Results for nitrogen vacancies: maximum shift of a host atom and outward shift of the neighbours

Each of the 15 nitrogen vacancies in the table was calculated with SevenNet-0 in SevenNet, and the table gives the resulting maximum shift of a host atom and outward shift of the neighbours.

| crystal | crystal structure | defect | max. shift of a host atom (Å) | mean outward shift of neighbours (Å) |
|---|---|---|---|---|
| Be2SiSnN4 | I-4 | N vacancy, cell of 31 atoms | 0.4 | 0.11 |
| TaNbCN | R3m | N vacancy, cell of 27 atoms | 0.1 | -0.05 |
| NbMoN2 | P-6m2 | N vacancy, cell of 47 atoms | 0.2 | -0.16 |
| YSc4In2N7 | Cm | N vacancy (next to 2 In and 4 Sc), cell of 27 atoms | 0.4 | 0.02 |
| Si2GeN4 | Imma | N vacancy (next to 2 Ge and 2 Si), cell of 27 atoms | 0.2 | -0.01 |
| ZnSiN2 | P3m1 | N vacancy (next to 1 Si), cell of 35 atoms | 0.2 | -0.16 |
| AlGa4InN6 | P3m1 | N vacancy (site 2 of 6), cell of 35 atoms | 0.1 | -0.11 |
| ZrHfN2O | Cm | N vacancy (site 4 of 6), cell of 29 atoms | 0.2 | 0.05 |
| MgHf2IN3 | P4/mmm | N vacancy (6-fold site), cell of 27 atoms | 0.4 | 0.13 |
| ZrHf2CN2 | P-3m1 | N vacancy, cell of 23 atoms | 0.0 | 0.03 |
| TaNb4N5 | P-6m2 | N vacancy (site 3 of 3), cell of 39 atoms | 0.0 | 0.02 |
| Si5GeN8 | Pm | N vacancy (site 8 of 8), cell of 27 atoms | 0.1 | -0.10 |
| AlGaIn2N4 | P2_1 | N vacancy (next to 1 Ga and 3 In), cell of 31 atoms | 0.2 | -0.10 |
| Sc3InN4 | R-3m | N vacancy (next to 3 In and 3 Sc), cell of 31 atoms | 0.1 | 0.02 |
| HfNbCN | P3m1 | N vacancy, cell of 35 atoms | 0.1 | 0.03 |

Averaged over the 4 crystals that contain hafnium, the outward shift of the neighbours is 0.06 Å, while the remaining crystals average -0.05 Å. In this table, outward shift of the neighbours and maximum shift of a host atom show no clear relation to each other.